## Volume per atom and density for a set of crystals that contain indium

I run PBE calculations in the unnamed code for 8 crystals that contain indium, and the table shows the resulting volume per atom and density. The mean atomic mass is not a calculated result. It follows from the formula alone.

```
crystal   structure  volume per atom (Å³)  density (g/cm³)  mean atomic mass (u)
GaInN2        I-42d                13.749            6.418                    53
ScIn3Rh       Pm-3m                25.935            6.304                    98
In2SiH2      I4/mmm                16.885            5.109                    52
Al2InSb3      I-4m2                32.115            4.602                    89
InB3            R-3                13.799            4.430                    37
In3P           R-3m                35.667            4.370                    94
GaIn3SbN      P-6m2                37.027            4.111                    92
GaInSeS4       P3m1                28.581            3.252                    56
```

I see a tendency for the density to be lower in crystals whose volume per atom is larger. Compare ScIn3Rh with InB3. The volume per atom is 25.935 Å³ for ScIn3Rh and 13.799 Å³ for InB3. The density is 6.304 g/cm³ and 4.430 g/cm³. So ScIn3Rh has the larger volume per atom and yet the higher density. The higher density of ScIn3Rh comes from its heavier atoms. They average 98 u, while those of InB3 average 37 u, and this more than makes up for the larger volume per atom of ScIn3Rh. In3P and GaInSeS4 break the trend too: In3P has the larger volume per atom (35.667 Å³ against 28.581 Å³), yet its density of 4.370 g/cm³ is higher than the 3.252 g/cm³ of GaInSeS4. Even with the larger volume per atom, In3P has the higher density. Its atoms are heavier, 94 u on average compared with 56 u for GaInSeS4, and that settles it. GaInN2 has the highest density in the table, 6.418 g/cm³, and GaInSeS4 the lowest, 3.252 g/cm³.